Calculated values of formation energy and band gap are reported here for 9 crystals of space group P4/nmm that contain oxygen. All calculations used PBEsol as implemented in Quantum ESPRESSO 7.5.

\begin{tabular}{lrr}
\hline
crystal & formation energy (eV/atom) & band gap (eV) \\
\hline
LaIO & -2.948 & 3.3 \\
LaTiAlPbO6 & -2.878 & 1.6 \\
BaSrHfSnO6 & -2.856 & 2.5 \\
CsLaMoO5 & -2.626 & 3.1 \\
LaNiPO & -2.010 & 0.0 \\
MoO3 & -1.983 & 0.0 \\
LaFeAsO & -1.844 & 0.0 \\
CrWO6 & -1.771 & 0.0 \\
Sb2PIO & -0.518 & 0.0 \\
\hline
\end{tabular}

- Where the band gap is larger, the formation energy is usually lower.
- The tendency does not hold for CsLaMoO5 compared with LaTiAlPbO6. With band gap values of 3.1 eV and 1.6 eV, their formation energies are -2.626 eV/atom and -2.878 eV/atom, so the formation energy of CsLaMoO5 is higher.
- Mean formation energy: -2.461 eV/atom for the 5 crystals that contain lanthanum, -1.782 eV/atom for the remaining ones.